Runs in UPET with PET-OMAD-S gave the maximum shift of a host atom, defect formation energy and outward shift of the neighbours of the 14 point defects in crystals that contain hafnium listed in the table.

```
crystal     crystal structure                                                       defect  max. shift of a host atom (Å)  defect formation energy (eV)  mean outward shift of neighbours (Å)
HfTi4N4                  I4/m                                 Ti vacancy, cell of 35 atoms                           0.09                         3.951                                 0.052
ZrHf3Mo8                  R3m  Hf vacancy (next to 3 Hf, 12 Mo and 1 Zr), cell of 35 atoms                           0.03                         4.957                                -0.002
Hf9W4S               P6_3/mmc    Hf-on-W antisite (next to 6 Hf and 6 W), cell of 28 atoms                           0.04                         0.996                                 0.039
ZrHfN2                 P4/nmm                          Hf-on-Zr antisite, cell of 32 atoms                           0.04                         0.057                                -0.035
Zr2Hf2MoC5               R-3m          C vacancy (next to 3 Hf and 3 Mo), cell of 29 atoms                           0.19                        -0.160                                 0.134
ZrHfC2                 P4/mmm          C vacancy (next to 2 Hf and 4 Zr), cell of 31 atoms                           0.10                         1.351                                 0.090
HfNbAlC                 P-3m1                                 Hf vacancy, cell of 31 atoms                           0.08                         5.171                                 0.085
HfTa2NbC3                 R3m                                 Hf vacancy, cell of 27 atoms                           0.06                         6.254                                 0.039
ZrHf7C8                P4/mmm                    C vacancy (site 2 of 4), cell of 31 atoms                           0.08                         1.557                                 0.073
Hf3C2N                 I4/mmm                            C-on-N antisite, cell of 30 atoms                           0.02                         1.955                                -0.015
HfN                 NiAs type                                  N vacancy, cell of 35 atoms                           0.05                         3.390                                 0.031
Hf8C5                    R-3m                   Hf vacancy (4-fold site), cell of 25 atoms                           0.13                         4.321                                 0.099
HfTiSi4                  F222           Ti-on-Si antisite (10-fold site), cell of 36 atoms                           0.21                         0.657                                 0.023
ZrHfTiN3                 Imm2                          Ti-on-Zr antisite, cell of 30 atoms                           0.06                         0.098                                -0.053
```

The table showed a tendency for the maximum shift of a host atom to be larger in crystals whose outward shift of the neighbours was larger. One case ran the other way: the Hf vacancy in HfNbAlC, with the larger outward shift of the neighbours (0.085 Å against 0.023 Å for the Ti-on-Si antisite in HfTiSi4), had a maximum shift of a host atom of 0.08 Å, smaller than the 0.21 Å of the Ti-on-Si antisite in HfTiSi4. For the Hf vacancy in ZrHf3Mo8 and the Ti-on-Zr antisite in ZrHfTiN3 the tendency did not hold either. The outward shift of the neighbours was -0.002 Å for the Hf vacancy in ZrHf3Mo8 and -0.053 Å for the Ti-on-Zr antisite in ZrHfTiN3, so the outward shift of the neighbours of the Hf vacancy in ZrHf3Mo8 was larger. The maximum shift of a host atom was 0.03 Å for the Hf vacancy in ZrHf3Mo8 and 0.06 Å for the Ti-on-Zr antisite in ZrHfTiN3, so the maximum shift of a host atom of the Hf vacancy in ZrHf3Mo8 was smaller. For the 5 crystals that contain nitrogen, the mean maximum shift of a host atom came to 0.05 Å. For the remaining crystals it came to 0.10 Å. Energies of the neutral defects were referenced to the pure elements, with which atoms were exchanged.